### Calculated degree of spin polarisation near the Fermi level and density of states near the Fermi level of crystals that contain zinc

In the following table, 11 crystals that contain zinc are compared by their degree of spin polarisation near the Fermi level and density of states near the Fermi level, as calculated with PBEsol in Quantum ESPRESSO.

| crystal | structure | degree of spin polarisation (%) | DOS within 0.2 eV of the Fermi level (states/eV per atom) |
|---|---|---|---|
| MnZnO2 | P-6m2 | 79.61 | 0.2 |
| ZnCuSi2O6 | R3 | 99.77 | 0.3 |
| MnZn2Ge2 | Imm2 | 24.56 | 0.4 |
| MnZnTe2 | P-3m1 | 2.36 | 0.5 |
| ZnCuO2 | I4_1/amd | 9.08 | 0.6 |
| Mn3Zn4Au | Cmmm | 50.21 | 0.6 |
| Mn3Zn4Ag | Cmmm | 54.93 | 0.6 |
| Mn3Zn4Ni | Cmmm | 46.17 | 0.7 |
| Mn6ZnGaC2 | P4/mmm | 41.82 | 0.8 |
| ZnNi3 | Cu3Au type | 44.41 | 1.0 |
| ZnCo3Ni3Pd | P4mm | 73.09 | 1.2 |

For the crystals listed, the density of states near the Fermi level varies without any clear dependence on the degree of spin polarisation near the Fermi level. Values of the density of states near the Fermi level extend from 1.2 states/eV per atom in the case of ZnCo3Ni3Pd to 0.2 states/eV per atom in the case of MnZnO2. A mean density of states near the Fermi level of 1.0 states/eV per atom is found for the 3 crystals that contain nickel, against 0.5 states/eV per atom for all others in the table.